## Computed volume per atom and lattice parameter b for a set of crystals of space group Cmmm that contain boron

The table lists the volume per atom and lattice parameter b of 7 crystals of space group Cmmm that contain boron, calculated with PET-MAD-S 1.6 in UPET.

| crystal | volume per atom (Å³) | b (Å) |
|---|---|---|
| LaWB4 | 11.421 | 9.72 |
| ThTiB4 | 11.225 | 9.64 |
| ThMoB4 | 11.197 | 9.55 |
| ThWB4 | 11.167 | 9.54 |
| ThReB4 | 10.895 | 9.49 |
| ThVB4 | 10.754 | 9.50 |
| AlRe2B2 | 10.507 | 11.52 |

At the upper end of the range of lattice parameter b lies AlRe2B2 with 11.52 Å. At the lower end lies ThReB4 with 9.49 Å. No clear relation between the lattice parameter b and the volume per atom is seen in this table.